## Poisson's ratio, lattice parameter a, transverse speed of sound and longitudinal speed of sound in crystals of space group P-43m that contain palladium

This table gives calculated values of the Poisson's ratio, lattice parameter a, transverse speed of sound and longitudinal speed of sound for 6 crystals of space group P-43m that contain palladium. The calculations were carried out with MACE-MPA-0 in MACE.

| crystal | Poisson's ratio | a (Å) | transverse speed of sound (km/s) | longitudinal speed of sound (km/s) |
|---|---|---|---|---|
| Sc4PdPt3Sb4 | 0.312 | 6.37 | 2.315 | 4.4 |
| Zr3TiPd4Sn4 | 0.324 | 6.34 | 2.369 | 4.6 |
| Sc4Pd3PtSb4 | 0.325 | 6.37 | 2.281 | 4.5 |
| ZrTi3Pd4Sn4 | 0.340 | 6.26 | 2.244 | 4.6 |
| Mg3Pd3P4 | 0.375 | 5.79 | 2.315 | 5.2 |
| Ga3In5Pd4 | 0.392 | 6.33 | 1.447 | 3.4 |

In general, the lattice parameter a is smaller where the Poisson's ratio is higher, with some exceptions. The comparison of Sc4Pd3PtSb4 with Zr3TiPd4Sn4 runs against this pattern. Although Sc4Pd3PtSb4 has a higher Poisson's ratio (0.325 versus 0.324), its lattice parameter a of 6.37 Å is larger than that of Zr3TiPd4Sn4 (6.34 Å).